### Crystals that contain cobalt, computed volume per atom and formation energy

12 crystals that contain cobalt are listed below with their volume per atom and formation energy. All values were calculated with PBEsol in VASP.

```
crystal,structure,volume per atom (Å³),formation energy (eV/atom)
HfV2Co2,I4/mmm,14.07,0.061
Fe3Co4Pd4Pt,Pmm2,12.58,-0.016
Ti3CoS6,R-3,15.59,-1.314
TiAl2Co,R3m,14.49,-0.135
TiCo2,P6_3/mmc,11.73,-0.352
Al3CoPt4,P3m1,14.20,-0.537
CoCuTe4,P2_1/c,21.44,-0.160
Co2NiPd2Si10,Immm,13.79,-0.453
Mn2GaCo4Pb,R-3m,12.37,0.014
SrCo2P2,I4/mmm,15.89,-0.906
CoCuAgBi,P3m1,17.46,0.561
Hf2CoCuSn2,P3m1,17.79,-0.447
```

No trend links the formation energy to the volume per atom among the listed crystals. Similar formation energy, different volume per atom: Co2NiPd2Si10 with -0.453 eV/atom and 13.79 Å³, Hf2CoCuSn2 with -0.447 eV/atom and 17.79 Å³. Ti3CoS6 sits at the bottom in formation energy with -1.314 eV/atom. CoCuAgBi sits at the top with 0.561 eV/atom.